We calculated the effective hole mass, effective electron mass and minimum direct gap of 13 crystals that contain aluminium with r2SCAN, using VASP 6.6.1. The results are listed below. Structure relaxation was done separately, with PBE, before these runs.

| crystal | structure | hole mass (mₑ) | electron mass (mₑ) | minimum direct gap (eV) |
|---|---|---|---|---|
| Al3Sb2As | P3m1 | 0.2 | 0.1 | 0.7 |
| Al4Ga3As7 | R3m | 0.2 | 0.1 | 1.2 |
| Al3GaO6 | R3 | 1.8 | 0.4 | 5.4 |
| AlGaIn2O6 | P-6m2 | 2.0 | 0.2 | 2.5 |
| YAl2Ga3N6 | Cm | 1.2 | 0.2 | 2.6 |
| AlGaBi2O6 | R-3 | 1.1 | 0.4 | 3.1 |
| Al8P7N | R3m | 0.5 | 0.4 | 1.1 |
| Al2In3Sb3P2 | Imm2 | 0.1 | 0.1 | 0.5 |
| Sc2AlInN4 | P3m1 | 0.8 | 0.3 | 2.3 |
| Al3In2BN6 | P3m1 | 0.7 | 0.3 | 0.5 |
| Al4AsP3 | R3m | 0.4 | 0.3 | 2.6 |
| Al3InN4 | P-6m2 | 0.6 | 0.2 | 2.6 |
| SrHfAl2O6 | P4/mmm | 0.9 | 0.6 | 3.1 |

For the 4 entries that contain oxygen, the mean minimum direct gap comes to 3.5 eV. The other entries average 1.6 eV. Crystals with a larger effective hole mass mostly have a larger minimum direct gap as well. AlGaIn2O6 and SrHfAl2O6 run counter to this tendency. The effective hole mass of AlGaIn2O6 (2.0 mₑ) exceeds that of SrHfAl2O6 (0.9 mₑ), whereas the minimum direct gap of AlGaIn2O6 (2.5 eV) is smaller than that of SrHfAl2O6 (3.1 eV). Likewise, the minimum direct gap of Al3In2BN6 is smaller than that of Al4Ga3As7 (0.5 eV against 1.2 eV), even though Al3In2BN6 has the larger effective hole mass, 0.7 mₑ against 0.2 mₑ.